Band gap and lattice parameter c for crystals of space group I4mm that contain oxygen

VASP calculations with SCAN gave the band gap and lattice parameter c of the 9 crystals of space group I4mm that contain oxygen tabulated below. Mean atomic mass is derived from composition and is not a calculated result.

```
crystal	mean atomic mass (u)	band gap (eV)	c (Å)
VWO5	44.97	0.00	8.9261
TiWO5	44.53	1.02	9.1870
Ti2SnPbO6	51.76	1.46	8.9992
ZrWO5	50.72	1.75	9.6836
BaSrTi2O6	41.67	2.17	7.9899
WSnO5	54.65	2.52	9.2661
LaMgAlO4	36.31	3.18	11.4741
LaMgScO4	38.88	3.22	11.8076
LaYMgO4	45.16	3.23	12.1448
```

Band gap and lattice parameter c tend to rise together: a larger band gap mostly means a larger lattice parameter c. BaSrTi2O6 is an exception: its band gap is larger than that of TiWO5 (2.17 eV against 1.02 eV), yet its lattice parameter c is smaller (7.9899 Å against 9.1870 Å). The band gap ranges from 0.00 eV for VWO5 to 3.23 eV for LaYMgO4.